# Computed band gap and density of selected crystals that contain oxygen

For 12 crystals that contain oxygen, the band gap and density given here were calculated with WC, using Quantum ESPRESSO.

```
crystal             band gap (eV)  density (g/cm³)
Ga2MoO6 (P4_2/mnm)            0.6            5.879
SrTiO3 (R3m)                  1.9            5.141
In2MoO6 (P4_2/mnm)            0.9            6.336
PbSb2O6 (P-31m)               1.8            6.813
CdO (rock salt)               0.0            8.173
Ba2NaReO6 (Fm-3m)             2.0            6.833
Mg2GeO4 (spinel)              3.2            4.350
Ba2ZrTiO6 (Fm-3m)             2.4            6.255
Al2O3 (R-3c)                  5.9            3.927
SiO2 (Pa-3)                   4.3            4.490
K2GePbO4 (C2)                 2.8            5.009
CoAgO2 (R-3m)                 0.0            7.930
```

Among the crystals listed, CdO has the highest density, at 8.173 g/cm³, and Al2O3 the lowest, at 3.927 g/cm³. The band gap and the density tend to move in opposite directions: where the band gap is larger, the density is mostly lower.

Ba2NaReO6 and Ga2MoO6 illustrate that the relation is not strict: Ba2NaReO6 has the larger band gap of the two (2.0 eV against 0.6 eV), yet the higher density (6.833 g/cm³ against 5.879 g/cm³). Ba2ZrTiO6 and SrTiO3 likewise depart from the tendency: Ba2ZrTiO6 has the larger band gap (2.4 eV against 1.9 eV), but its density of 6.255 g/cm³ is higher than that of SrTiO3, which is 5.141 g/cm³.